The table below lists the maximum gap near the Fermi level, defect formation energy, maximum shift of a host atom and outward shift of the neighbours of 6 point defects in crystals that contain lithium, as I calculated them with LDA in SIESTA 5.4.2.

<table>
<tr><th>crystal</th><th>crystal structure</th><th>defect</th><th>max. gap near the Fermi level (eV)</th><th>defect formation energy (eV)</th><th>max. shift of a host atom (Å)</th><th>mean outward shift of neighbours (Å)</th></tr>
<tr><td>Li3N</td><td>P6/mmm</td><td>Li vacancy (2-fold site), +1% biaxial strain in the (0001) plane, cell of 31 atoms</td><td>1.1</td><td>3.263</td><td>0.0</td><td>0.05</td></tr>
<tr><td>LiH</td><td>rock salt</td><td>H vacancy, cell of 53 atoms</td><td>1.7</td><td>0.642</td><td>0.0</td><td>0.05</td></tr>
<tr><td>LiAlH4</td><td>I4_1/a</td><td>Al-on-Li antisite, cell of 60 atoms</td><td>2.2</td><td>2.931</td><td>0.2</td><td>0.04</td></tr>
<tr><td>LiSrH3</td><td>cubic perovskite</td><td>H vacancy, cell of 39 atoms</td><td>0.9</td><td>1.727</td><td>0.0</td><td>0.01</td></tr>
<tr><td>Li3ClO</td><td>Pm-3m</td><td>Cl vacancy, cell of 39 atoms</td><td>2.6</td><td>5.457</td><td>0.0</td><td>-0.01</td></tr>
<tr><td>LiBr</td><td>I4/mmm</td><td>Br vacancy, +2% biaxial strain in the (001) plane, cell of 31 atoms</td><td>3.5</td><td>4.979</td><td>0.1</td><td>-0.02</td></tr>
</table>

In most pairs of crystals, the one with the larger maximum gap near the Fermi level also has the higher defect formation energy. One deviation concerns the H vacancy in LiH and the Li vacancy in Li3N: with 1.7 eV against 1.1 eV, the H vacancy in LiH has the larger maximum gap near the Fermi level, yet its defect formation energy, 0.642 eV, is lower than the 3.263 eV of the Li vacancy in Li3N. The maximum gap near the Fermi level of the Br vacancy in LiBr, 3.5 eV, is the largest in the table, and that of the H vacancy in LiSrH3, 0.9 eV, is the smallest.

I consider only neutral defects, with energies given for atoms exchanged with the pure elements.